Using SevenNet 0.13.0 with SevenNet-0+D3(BJ), mean nearest-neighbour distance and density were computed for 10 crystals that contain selenium, and these values make up the table below. The mean atomic mass is not a calculated result: it follows directly from the formula.

| crystal | structure | mean atomic mass (u) | mean nearest-neighbour distance (Å) | density (g/cm³) |
|---|---|---|---|---|
| Zn5CdSe6 | Amm2 | 76.1 | 2.3839 | 4.96 |
| HfSe2 | CdI2 type | 112.1 | 2.6702 | 7.73 |
| Zn4CdSe5 | I-4m2 | 76.9 | 2.4772 | 5.35 |
| Cd3HgSe4 | Cm | 106.7 | 2.6577 | 6.11 |
| CuSe2O5 | C2/c | 37.7 | 1.7536 | 4.64 |
| W2Te3Se | P-3m1 | 138.2 | 2.6658 | 9.80 |
| GaIn3Te2Se2 | P3m1 | 103.4 | 2.6790 | 5.51 |
| CdHg2Se3 | P3m1 | 125.1 | 2.6668 | 7.08 |
| MoSe2 | P6_3/mmc | 84.6 | 2.5327 | 6.99 |
| Sb2As2Te5Se | Pm | 111.0 | 2.8805 | 6.47 |

If the rows are compared pairwise, the one with the larger mean nearest-neighbour distance usually also has the higher mean atomic mass. GaIn3Te2Se2 runs against this trend. Its mean nearest-neighbour distance is larger than that of W2Te3Se (2.6790 Å against 2.6658 Å), yet its mean atomic mass is lower (103.4 u against 138.2 u). At the top of the range stands Sb2As2Te5Se, with a mean nearest-neighbour distance of 2.8805 Å. At the bottom stands CuSe2O5, with 1.7536 Å.